We calculated the band gap and effective hole mass of 13 crystals that contain nitrogen with PBE in VASP. The table collects the results. The structures had been relaxed with PBEsol before these calculations.

```
crystal   structure  band gap (eV)  hole mass (mₑ)
Li4HN        I4_1/a           2.00             2.5
Sc3AlN4      I4/mmm           0.33             0.3
MgGeN2         R-3m           2.47             0.7
Hf3Si3N8         R3           2.81             1.6
InBN2            Cm           0.89             0.4
Ga5InN6          R3           1.40             0.4
Ge2SnN4        Imma           0.79             0.7
Al3InN4        P3m1           1.42             0.7
SiGe5N8        R-3m           2.22             0.8
ScGaInN3       P3m1           1.63             0.7
Hf3Si3N8        P-6           2.34             3.8
Sc3AlBN5         Cm           0.76             0.6
YSc2InN4       Cmme           0.73             0.4
```

As a tendency, a larger band gap is found together with a larger effective hole mass. Compared with MgGeN2, Li4HN has the larger effective hole mass (2.5 mₑ against 0.7 mₑ), yet its band gap is smaller, at 2.00 eV against 2.47 eV.